**Crystals of space group P-6m2 that contain iodine and their lattice parameter a and formation energy**

We report the lattice parameter a and formation energy of 19 crystals of space group P-6m2 that contain iodine. The values were obtained from rev-vdW-DF2 calculations in VASP.

```
crystal  a (Å)  formation energy (eV/atom)
VAsI     3.798                      -0.214
ScInSbI  3.754                      -0.520
ScInPI   3.927                      -0.749
MoBiI    3.444                       0.282
MoAsI    3.410                       0.088
In2PI    4.213                      -0.133
RuPI     3.509                       0.158
Ge3SnI8  4.139                      -0.557
ScInBiI  3.664                      -0.518
CrPI     3.662                      -0.090
WBiI     3.390                       0.575
MoSbI    3.429                       0.178
VWP2I2   3.491                       0.163
RuAsI    3.561                       0.171
Al2PI    3.865                      -0.163
Al2SbI   3.946                       0.056
Ga2BiI   3.913                      -0.109
RuWP2I2  3.384                       0.201
WPI      3.374                       0.219
```

In2PI shows the largest lattice parameter a, 4.213 Å. At the other end, WPI has the smallest lattice parameter a, 3.374 Å. There is a tendency for the lattice parameter a to be smaller where the formation energy is higher.

The tendency does not hold for Al2SbI and ScInBiI. Although Al2SbI has a higher formation energy, 0.056 eV/atom compared with -0.518 eV/atom, its lattice parameter a of 3.946 Å is larger than the 3.664 Å of ScInBiI. Moving one element down its group gives the series MoAsI 3.410 Å, MoSbI 3.429 Å, MoBiI 3.444 Å, and the lattice parameter a grows at every step.